**Results for crystals that contain titanium: formation energy and volume per atom**

The table below lists formation energy and volume per atom for 6 crystals that contain titanium, all calculated with PBE in VASP.

| crystal | formation energy (eV/atom) | volume per atom (Å³) |
|---|---|---|
| HfTi2PbS6 (P4/mmm) | -0.72 | 20.2 |
| Ti8Mn2NiCu (P4/mmm) | -0.15 | 14.8 |
| Ti2Nb4Fe7 (R-3m) | -0.18 | 13.9 |
| SrCaTi2O6 (I4mm) | -3.14 | 12.3 |
| Ti2MoSi2C5 (R3m) | -0.02 | 12.1 |
| Ti2AlN3 (P6_3mc) | -1.30 | 11.7 |

We could not find any clear link between volume per atom and formation energy in these results. For volume per atom, the range runs from 11.7 Å³ for Ti2AlN3 up to 20.2 Å³ for HfTi2PbS6. Although SrCaTi2O6 and Ti2MoSi2C5 nearly match in volume per atom, at 12.3 Å³ and 12.1 Å³, they are well apart in formation energy, at -3.14 eV/atom and -0.02 eV/atom. As a rule, PBE gives slightly too large volumes and therefore slightly too low densities.